Crystals that contain tellurium: effective electron mass, effective hole mass and minimum direct gap

We ran GLLB-SC calculations in GPAW 26.7.0 on 9 crystals that contain tellurium, and the table shows the resulting effective electron mass, effective hole mass and minimum direct gap. Before these calculations, all structures were relaxed with PBEsol.

```
crystal	electron mass (mₑ)	hole mass (mₑ)	minimum direct gap (eV)
GeSnTeS (R3m)	0.1	0.088	0.4
ZnTe (P6_3mc)	0.1	0.236	2.1
Zn5Te4Se (I-4)	0.1	0.226	2.1
Pb3TeSeS (I4mm)	0.3	0.171	0.8
Mg2Cd4Te5Se (Pmm2)	0.1	0.325	2.1
Li2Te (antifluorite)	0.4	0.526	5.2
CdTe (zinc blende)	0.1	0.198	1.5
Cd3PbTe2Se2 (Cm)	0.3	0.553	2.0
ZnTe (zinc blende)	0.1	0.214	2.1
```

The effective hole mass and the minimum direct gap broadly move together here, with a larger effective hole mass typically paired with a larger minimum direct gap. One exception to this is Cd3PbTe2Se2, which has a larger effective hole mass than ZnTe (P6_3mc) (0.553 mₑ against 0.236 mₑ), yet its minimum direct gap of 2.0 eV is smaller than the 2.1 eV of ZnTe (P6_3mc). The minimum direct gap ranges from 0.4 eV for GeSnTeS up to 5.2 eV for Li2Te.